# The band gaps of crystals of three elements

We consider here 12 crystals of three elements, whose band gaps were computed with GLLB-SC in GPAW 26.7.0 and are listed in the table that follows. The calculations start from structures that had been relaxed with LDA. It should be borne in mind that the mean atomic mass follows from the formula rather than from the calculations.

\begin{tabular}{lrr}
\hline
crystal & mean atomic mass (u) & band gap (eV) \\
\hline
MgSiN2 (Pna2\_1) & 20 & 6.9 \\
Si3GeO8 (C2/m) & 24 & 6.7 \\
Ba2SnO4 (I4/mmm) & 65 & 5.6 \\
MgZn2S3 (Cc) & 42 & 4.6 \\
BaTiO3 (P4mm) & 47 & 3.9 \\
Ga3AsP2 (P3m1) & 58 & 2.2 \\
Ga2AsP (Pm) & 61 & 2.0 \\
ZnSiN2 (R3m) & 30 & 2.0 \\
Cd8SeS7 (P3m1) & 75 & 1.9 \\
Zn5Hg3S8 (Pm) & 74 & 1.9 \\
ZrPtGe (half-Heusler) & 120 & 1.6 \\
Cd6TeSe5 (R3) & 100 & 1.5 \\
\hline
\end{tabular}

There is a general tendency for the mean atomic mass to be lower in those crystals whose band gap is larger. Compare Ba2SnO4 with ZnSiN2: the band gap is larger for Ba2SnO4 (5.6 eV, against 2.0 eV), whereas the mean atomic mass is higher (65 u, against 30 u). The band gap ranges from 1.5 eV for Cd6TeSe5 to 6.9 eV for MgSiN2.